# Change in volume per atom, distance to the site's neighbours and density of states near the Fermi level for a set of point defects in crystals that contain zirconium

Each row gives one of 12 point defects in crystals that contain zirconium. The columns hold the change in volume per atom, distance to the site's neighbours and density of states near the Fermi level, as calculated with PBE in Quantum ESPRESSO 7.5.

| crystal | crystal structure | defect | change in volume (%) | mean distance to neighbours (Å) | DOS within 0.4 eV of the Fermi level (states/eV per atom) |
|---|---|---|---|---|---|
| MgZrCu2C2 | P4/mmm | 25% N | −1.29 | 1.9136 | 0.42 |
| ZrWN2 | P-6 | 11.1% Ti | −1.18 | 2.1845 | 0.16 |
| ZrHf2CN | R3m | 14.3% B | 0.68 | 2.3357 | 0.52 |
| Zr4C3N | R-3m | O-doped, cell of 32 atoms | 0.15 | 2.4017 | 0.20 |
| ZrTiN | Cmmm | Se-doped, cell of 24 atoms | 5.71 | 2.4417 | 0.55 |
| Zr3Ti4NbN8 | Pm | 12.5% S | 6.98 | 2.5028 | 0.38 |
| ZrTiSi2 | Pmn2_1 | 25% Hf, −3% biaxial strain in the (001) plane | −0.23 | 2.7379 | 0.36 |
| Zr2Ni | I4/mcm | 12.5% Pt | 1.45 | 2.7966 | 1.19 |
| ZrAl | WC type | V-doped, cell of 36 atoms | −1.41 | 2.9488 | 1.00 |
| Li2ZrRh4Bi | R-3m | 25% Ag | 6.72 | 3.0564 | 0.44 |
| Zr3HfIn6Au6 | I-42m | 16.7% Sn | 0.20 | 3.1139 | 0.58 |
| ZrHf | R-3m | 12.5% Sc | 0.10 | 3.1958 | 1.50 |

ZrHf with 12.5% Sc has the largest distance to the site's neighbours in the table, at 3.1958 Å. MgZrCu2C2 with 25% N has the smallest, at 1.9136 Å. Where the density of states near the Fermi level is higher, the distance to the site's neighbours is mostly larger too. ZrHf2CN with 14.3% B has a higher density of states near the Fermi level than ZrTiSi2 with 25% Hf, at 0.52 states/eV per atom against 0.36 states/eV per atom. Yet its distance to the site's neighbours is smaller, at 2.3357 Å against 2.7379 Å. Averaged over the 3 crystals that contain carbon, the distance to the site's neighbours is 2.2170 Å. Averaged over all others, it is 2.7754 Å.